# The mean nearest-neighbour distance and band gap of crystals of space group P2

For 15 crystals of space group P2, the mean nearest-neighbour distance and band gap were calculated with LDA, using SIESTA 5.4.2. The table collects the results. The mean atomic mass in the table follows from the formula alone and needs no calculation.

| crystal | mean atomic mass (u) | mean nearest-neighbour distance (Å) | band gap (eV) |
|---|---|---|---|
| MgZnMo2O8 | 34.1 | 1.8547 | 2.29 |
| AlCuW2O8 | 48.9 | 1.8622 | 0.84 |
| ZnCdMo2O8 | 41.5 | 1.8685 | 2.11 |
| ZnCdW2O8 | 56.1 | 1.8803 | 2.81 |
| MgCdWMoO8 | 45.4 | 1.8815 | 2.51 |
| AuW2SbO8 | 67.9 | 1.8859 | 1.11 |
| InCuW2O8 | 56.2 | 1.8892 | 0.66 |
| ScTa2AlO8 | 46.8 | 1.9113 | 3.56 |
| ZrHfTiMoO8 | 45.1 | 1.9701 | 0.00 |
| Si4GeSn3 | 67.6 | 2.4705 | 0.00 |
| TiTaWSi6 | 64.6 | 2.5149 | 0.00 |
| TeSe | 103.3 | 2.6707 | 0.00 |
| GeSn3Pb4 | 157.2 | 2.7807 | 0.00 |
| AuPdSn6Bi2 | 143.4 | 2.8162 | 0.00 |
| AgAuSn6Bi2 | 143.5 | 2.8663 | 0.00 |

- Crystals with a larger band gap mostly have a smaller mean nearest-neighbour distance.
- Compare ScTa2AlO8 with AlCuW2O8: a larger band gap for ScTa2AlO8 (3.56 eV against 0.84 eV) comes with a larger mean nearest-neighbour distance (1.9113 Å against 1.8622 Å).
- Averaged over the 3 crystals that contain cadmium, the band gap is 2.48 eV. For the remaining crystals it is 0.71 eV.

Whether every crystal here can actually be made is not answered by these calculations. Some are known only on paper.